Listed here are 8 crystals that contain hafnium with their band gaps. These are calculated values, obtained with revPBE in Quantum ESPRESSO 7.5, not measurements. Before these calculations, the structures had been relaxed with another method, PBE. The mean atomic mass is not a result of the calculations. It follows directly from the chemical formula. Calculated band gaps at the revPBE level are usually below the measured ones.

```
crystal      structure  mean atomic mass (u)  band gap (eV)
ZrHfSiGeO8         I-4                  41.5           4.13
Hf2Ti3CN4          R3m                  56.9           0.00
HfTi2NbSi4        Pmmm                  59.9           0.00
Zr2HfCN2          Immm                  66.8           0.00
HfO2          P4_2/nmc                  70.2           4.83
HfO2          fluorite                  70.2           3.94
Hf2CoNi2Si4       Imm2                  71.7           0.00
HfTiPb2O6         P4mm                  73.7           1.79
```

Averaged over the 4 crystals that contain oxygen, the band gap is 3.67 eV, compared with 0.00 eV for the rest. No clear connection between the mean atomic mass and the band gap can be seen in these data.